**Crystals of space group Fm-3m that contain hydrogen: transverse speed of sound and lattice parameter a**

Here we collect the transverse speed of sound and lattice parameter a of 13 crystals of space group Fm-3m that contain hydrogen. The values come from calculations with PBEsol, run in VASP.

```
crystal,transverse speed of sound (km/s),a (Å)
Mg2FeH6,4.75,6.34
Ca2FeH6,4.08,6.93
BaCaLi2H6,4.02,7.55
Mg2RuH6,3.94,6.57
Ca2RuH6,3.58,7.12
Sr2FeH6,2.97,7.35
Ca2OsH6,2.96,7.16
Zn2FeH6,2.52,6.17
Ba2RuH6,2.04,7.93
Cs2CdPbH6,1.90,8.79
K2PtH6,1.64,8.06
Rb2PtH6,1.35,8.43
Cs2PtH6,1.12,8.85
```

The lowest transverse speed of sound belongs to Cs2PtH6 (1.12 km/s). The highest belongs to Mg2FeH6 (4.75 km/s). The transverse speed of sound tends to fall as the lattice parameter a rises. When the lattice parameter a is larger, the transverse speed of sound is mostly lower. BaCaLi2H6 and Zn2FeH6 break the pattern. The lattice parameter a is 7.55 Å for BaCaLi2H6 and 6.17 Å for Zn2FeH6. The transverse speed of sound is 4.02 km/s for BaCaLi2H6 and 2.52 km/s for Zn2FeH6, so that of BaCaLi2H6 is higher. The series Mg2FeH6 4.75 km/s, Ca2FeH6 4.08 km/s, Sr2FeH6 2.97 km/s changes one element down a group. Its transverse speed of sound goes down at each step. Among these crystals, 3 contain platinum. Their mean transverse speed of sound is 1.37 km/s. For the rest it is 3.28 km/s.